The following table collects lattice parameter a and density for 13 crystals of space group P3m1 that contain iodine. These are calculated values, obtained with PET-MAD-S 1.6+D3(BJ) using UPET 0.3.1. Unlike the other columns, the mean atomic mass does not come from the calculations but from the formula of each crystal.

```
crystal,a (Å),density (g/cm³),mean atomic mass (u)
ZnHgAsI,4.19,6.7,116.95
ZrPI,3.89,5.0,83.03
MgIBr,4.00,4.3,77.04
LiAuIBr,4.37,5.9,102.68
ZnCdAsI,4.18,5.5,94.90
PTeI,3.92,5.3,95.16
MgZnAsI,4.17,4.3,72.88
BiTeI,4.34,6.8,154.49
CuAuIBr,4.08,7.5,116.83
CuI,4.10,6.1,95.22
ZnHgBiI,4.56,7.2,150.46
AgAuIBr,4.32,7.3,127.91
SbTeI,4.26,5.8,125.42
```

If we compare the lattice parameter a with the mean atomic mass, we see a general tendency for a larger lattice parameter a to come with a higher mean atomic mass. An exception is MgZnAsI. Its lattice parameter a (4.17 Å) is larger than that of PTeI (3.92 Å), while its mean atomic mass (72.88 u) is lower than that of PTeI (95.16 u). Of all the crystals listed, ZnHgBiI has the largest lattice parameter a, at 4.56 Å. The smallest lattice parameter a belongs to ZrPI, at 3.89 Å. Although ZnHgAsI and MgZnAsI differ little in lattice parameter a (4.19 Å against 4.17 Å), their mean atomic masses are clearly apart: 116.95 u against 72.88 u.